We calculate the net spin moments per atom of 8 crystals of space group P4/mmm that contain palladium with LAK, running VASP, and collect the results in this table. We take the crystal structures from relaxations carried out with PBEsol. The calculations do not produce the mean atomic mass. We compute it from the formula.

```
crystal     net moment per atom (μB)  mean atomic mass (u)
Fe4Co3Pd                       2.210                    63
Fe2NiPd                        1.738                    69
Fe4Ni2PdPt                     1.751                    80
MnPd                           0.000                    81
FePd                           1.711                    81
Ni6PdPt                        0.726                    82
Ni5Pd2Pt                       0.688                    88
FePd6Pt                        0.688                   111
```

As a rule, though not without exceptions, the net spin moment per atom is smaller where the mean atomic mass is higher. Compare Ni6PdPt with MnPd: Ni6PdPt has a higher mean atomic mass (82 u against 81 u), and still its net spin moment per atom is larger (0.726 μB against 0.000 μB). With mean atomic masses of 80 u and 81 u, Fe4Ni2PdPt and MnPd are almost alike in this respect. Their net spin moments per atom, 1.751 μB and 0.000 μB, are not. At 2.210 μB, the net spin moment per atom of Fe4Co3Pd is the largest in the table. MnPd sits at the other end with 0.000 μB. The mean net spin moment per atom is 1.620 μB among the 5 crystals that contain iron and 0.471 μB among the others.